**Calculated distance to the site's neighbours and change in volume per atom of point defects in crystals that contain antimony**

LDA calculations in CP2K give the distance to the site's neighbours and change in volume per atom shown below for 14 point defects in crystals that contain antimony.

| crystal | crystal structure | defect | mean distance to neighbours (Å) | change in volume (%) |
|---|---|---|---|---|
| CuSbS2 | Pnma | 12.5% I | 2.62 | 5.382 |
| GeSb2Te4 | R-3m | 25% I, +1.5% biaxial strain in the (0001) plane | 3.32 | 3.550 |
| Al2SbAs | C222 | Sn-doped, cell of 24 atoms | 2.73 | 1.847 |
| GeSnSb2 | I-42d | 25% Bi | 3.11 | 1.488 |
| InAlSb2 | R3m | Pb-doped, −1% biaxial strain in the (0001) plane, cell of 28 atoms | 2.86 | 1.200 |
| CoSb3 | Im-3 | 25% Ni | 2.53 | 0.974 |
| Sb2Te3 | R-3m | I-doped, cell of 35 atoms | 3.21 | 0.702 |
| Ga6SbAs5 | P3m1 | Cd-doped, cell of 36 atoms | 2.56 | 0.480 |
| AlIn2Sb2As | P3m1 | Mg-doped, +2% biaxial strain in the (0001) plane, cell of 24 atoms | 2.73 | 0.465 |
| Ti2SbP | P6_3/mmc | 25% Cd | 2.93 | 0.389 |
| GaIn2Sb2As | Imm2 | 10% Cd | 2.71 | −0.419 |
| Ge2Sb2Te5 | P-3m1 | 5% Br | 3.07 | −0.493 |
| InSbTe2S | R3m | P-doped, cell of 35 atoms | 2.60 | −1.427 |
| ScGe2SbTe5 | P3m1 | 20% Cl | 2.87 | −2.141 |

The distance to the site's neighbours spans from 2.53 Å for CoSb3 with 25% Ni to 3.32 Å for GeSb2Te4 with 25% I. Here the distance to the site's neighbours and the change in volume per atom are not clearly related.